**Crystals of space group R3m that contain carbon: calculated lattice parameter a and maximum zone-centre phonon frequency without LO shift**

The following table gives calculated values for the lattice parameter a and maximum zone-centre phonon frequency without LO shift of 6 crystals of space group R3m that contain carbon. The calculations were carried out in the unnamed code with rVV10. Unlike the other columns, the mean atomic mass does not come from the calculations but from the formula of each crystal.

| crystal | a (Å) | max. phonon at Γ, no LO shift (cm⁻¹) | mean atomic mass (u) |
|---|---|---|---|
| B2TeC | 3.1151 | 920.27 | 40.31 |
| HfSiSnC | 3.1721 | 700.17 | 84.32 |
| SiSnPbC | 3.2302 | 710.83 | 91.50 |
| SiPbTeC | 3.8956 | 885.83 | 93.72 |
| GePbTeC | 3.9705 | 648.87 | 104.86 |
| SnPbTeC | 4.0886 | 526.37 | 116.38 |

The table suggests an inverse connection between lattice parameter a and maximum zone-centre phonon frequency without LO shift. Crystals with a larger lattice parameter a usually show a lower maximum zone-centre phonon frequency without LO shift. Not every crystal fits this picture. For SiPbTeC the lattice parameter a is 3.8956 Å, which is larger than the 3.1721 Å of HfSiSnC, but for HfSiSnC the maximum zone-centre phonon frequency without LO shift is 700.17 cm⁻¹, and that of SiPbTeC, 885.83 cm⁻¹, is higher. If we separate the 3 crystals that contain tin from the rest, we find an average maximum zone-centre phonon frequency without LO shift of 645.79 cm⁻¹ for this group and 818.32 cm⁻¹ for the remaining crystals.